PBE+U calculations in VASP 6.6.1 gave the formation energy and net spin moment per atom listed here for 15 crystals that contain magnesium.

| crystal | formation energy (eV/atom) | net moment per atom (μB) |
|---|---|---|
| MgMn3ZnO8 (P6_3mc) | -2.05 | 0.69 |
| MgFeCo4O8 (I-4m2) | -1.65 | 0.29 |
| Gd4MgRh (F-43m) | -0.34 | 5.03 |
| K3MgMn2F9 (P4/mmm) | -3.21 | 0.00 |
| Mg2Cr3CoO8 (C2/m) | -2.43 | 0.21 |
| Ca2MgMn2O7 (I4/mmm) | -2.41 | 0.00 |
| Mg2Mn3O5 (C2/m) | -2.40 | 0.00 |
| Mg2AlNiO5 (Ima2) | -2.49 | 0.11 |
| Mg2FeNi3O8 (R-3m) | -1.71 | 0.57 |
| La2MgVO6 (R-3) | -3.38 | 0.10 |
| RbMgVF6 (Imma) | -3.45 | 0.22 |
| GdMgPb (Pnma) | -0.39 | 2.56 |
| Eu9Mg5Ni4 (P4/mmm) | -0.03 | 3.67 |
| Ba4Mg3CoF16 (Cm) | -3.85 | 0.12 |
| Sr2Mg2FeF10 (C2/m) | -3.70 | 0.00 |

The 8 crystals that contain oxygen have a mean net spin moment per atom of 0.25 μB, the others one of 1.66 μB. In most pairs of crystals, the one with the higher formation energy also has the larger net spin moment per atom. Compare Mg2Mn3O5 and RbMgVF6: the formation energy is -2.40 eV/atom against -3.45 eV/atom, so higher for Mg2Mn3O5, but the net spin moment per atom of Mg2Mn3O5, 0.00 μB, is smaller than the 0.22 μB of RbMgVF6. Ca2MgMn2O7 and Ba4Mg3CoF16 likewise run against the trend, since the formation energy of Ca2MgMn2O7 is higher, -2.41 eV/atom compared with -3.85 eV/atom, while its net spin moment per atom is smaller, 0.00 μB compared with 0.12 μB.

Not all of these crystals need be makeable: such calculations do not show this, and some exist only on paper.